The following table holds the change in volume per atom and distance to the site's neighbours of 19 point defects in crystals that contain aluminium. The values come from calculations in GPAW with PBE.

| crystal | crystal structure | defect | change in volume (%) | mean distance to neighbours (Å) |
|---|---|---|---|---|
| Al4CuPt | I422 | 6.25% In | 1.76 | 3.07 |
| Al3Ga2 | C2/m | In-doped, cell of 30 atoms | 1.71 | 3.00 |
| Nb2AlC | P6_3/mmc | 12.5% Ga | −0.02 | 2.99 |
| Ti3Ta3Al2C4 | P-3m1 | 25% Ga | −0.18 | 2.97 |
| AlGa2InSb4 | Pm | 25% Te | 4.71 | 2.85 |
| AlInS3 | R3c | Sb-doped, cell of 30 atoms | 4.35 | 2.84 |
| Al12W | Im-3 | Mo-doped, cell of 52 atoms | −0.05 | 2.73 |
| Al2CdTe4 | I-4 | Zn-doped, cell of 35 atoms | −0.60 | 2.67 |
| Al2S3 | R-3c | Cl-doped, cell of 30 atoms | 1.47 | 2.64 |
| Zn2AlCuSe4 | I-42m | Cd-doped, cell of 32 atoms | 1.52 | 2.63 |
| Al2SbP | P-4m2 | Ge-doped, cell of 32 atoms | 0.45 | 2.61 |
| AlIn2As2P | Cm | 25% Si | 0.75 | 2.55 |
| AlInP2 | P-4m2 | 12.5% Ge | 1.92 | 2.55 |
| Al2GaAs3 | I-4m2 | 16.7% S | −0.30 | 2.48 |
| NaAlGe | P4/nmm | Cu-doped, cell of 24 atoms | −0.65 | 2.47 |
| AlCuSeS | R3m | 25% Pt | 2.27 | 2.37 |
| AlInCu2S4 | I-4 | Co-doped, cell of 32 atoms | −0.09 | 2.27 |
| Al3InO6 | R3 | Zn-doped, cell of 40 atoms | 1.55 | 2.08 |
| AlAuO2 | P6_3/mmc | Si-doped, cell of 32 atoms | 0.36 | 1.85 |

In this set, the change in volume per atom does not follow the distance to the site's neighbours in any clear way. The distance to the site's neighbours is largest for Al4CuPt with 6.25% In, at 3.07 Å, and smallest for Si-doped AlAuO2, at 1.85 Å.